# Computed values of density of states near the Fermi level, work function and mean nearest-neighbour distance: films that contain carbon

The table lists density of states near the Fermi level, work function and mean nearest-neighbour distance for 10 films that contain carbon, calculated with PBEsol in Quantum ESPRESSO.

| crystal | crystal structure | film | DOS within 0.2 eV of the Fermi level (states/eV per atom) | work function (eV) | mean nearest-neighbour distance (Å) |
|---|---|---|---|---|---|
| CsC8(10-10) | P6/mmm | 8.6 Å | 0.523 | 2.90 | 1.6117 |
| W6C5(110) | C2/m | 4.4 Å | 0.546 | 4.34 | 2.0161 |
| Ti2CN(100) | Pmmn | 4.5 Å | 0.436 | 3.79 | 2.0621 |
| Nb2CrCN2(001) | Immm | 9.2 Å | 0.427 | 3.49 | 2.0672 |
| TiTa2C3(10-10) | P-3m1 | 10.8 Å | 0.306 | 4.37 | 2.0736 |
| TiNbC2(11-20) | R-3m | 9.3 Å | 0.362 | 3.96 | 2.1161 |
| Ta3NbC4(010) | C2/m | 6.3 Å | 0.409 | 4.24 | 2.1198 |
| ZrTiC2(010) | Pmmn | 6.8 Å | 0.190 | 4.17 | 2.1796 |
| Zr3Hf2C2N3(010) | Immm | 4.6 Å | 0.334 | 2.59 | 2.1942 |
| Hf4CN2(100) | I-4m2 | 6.8 Å | 0.375 | 3.04 | 2.2012 |

The largest work function in the table belongs to TiTa2C3(10-10) (4.37 eV), the smallest work function to Zr3Hf2C2N3(010) (2.59 eV). In this set, the work function shows no clear dependence on the mean nearest-neighbour distance. For ZrTiC2(010) and Zr3Hf2C2N3(010), the mean nearest-neighbour distance is 2.1796 Å and 2.1942 Å respectively, nearly the same, whereas the work function is 4.17 eV and 2.59 eV. The 4 crystals that contain nitrogen have a mean work function of 3.23 eV, the remaining ones a mean of 4.00 eV.